# Calculated outward shift of the neighbours, maximum shift of a host atom and maximum gap near the Fermi level of point defects in crystals that contain aluminium

This entry collects 9 point defects in crystals that contain aluminium. For each one, the outward shift of the neighbours, maximum shift of a host atom and maximum gap near the Fermi level were calculated with r2SCAN, and the runs were done in the unnamed plane-wave code.

```
crystal     crystal structure                                             defect  mean outward shift of neighbours (Å)  max. shift of a host atom (Å)  max. gap near the Fermi level (eV)
AlGaCu2Se4                I-4                Ga-on-Al antisite, cell of 40 atoms                                  0.02                          0.024                               0.893
Al2Ga3InN6                 Cm  Al-on-Ga antisite (site 1 of 3), cell of 36 atoms                                 −0.05                          0.055                               2.350
Ga3AlN4                  P3m1          N vacancy (site 3 of 4), cell of 31 atoms                                 −0.07                          0.067                               2.093
Al3GaO6                    R3  Ga-on-Al antisite (site 2 of 3), cell of 70 atoms                                  0.05                          0.070                               5.697
ZnAlInSe4                 I-4                Al-on-In antisite, cell of 35 atoms                                 −0.18                          0.182                               2.202
Al3Sb2P                  Imm2                 P-on-Sb antisite, cell of 30 atoms                                 −0.21                          0.221                               1.274
AlGa2InO6                  R3                In-on-Al antisite, cell of 40 atoms                                  0.17                          0.225                               3.342
AlGaIn5N7                 R3m  Al-on-In antisite (site 3 of 5), cell of 42 atoms                                 −0.21                          0.246                               0.417
GaAlSb2                  P3m1                       Ga vacancy, cell of 35 atoms                                 −0.18                          0.302                               0.493
```

The outward shift of the neighbours mostly follows the maximum gap near the Fermi level. Crystals whose maximum gap near the Fermi level is larger generally show a larger outward shift of the neighbours. The Al-on-In antisite in ZnAlInSe4 runs against this trend. Its maximum gap near the Fermi level is larger than that of the Ga-on-Al antisite in AlGaCu2Se4 (2.202 eV against 0.893 eV), yet its outward shift of the neighbours is smaller (−0.18 Å against 0.02 Å).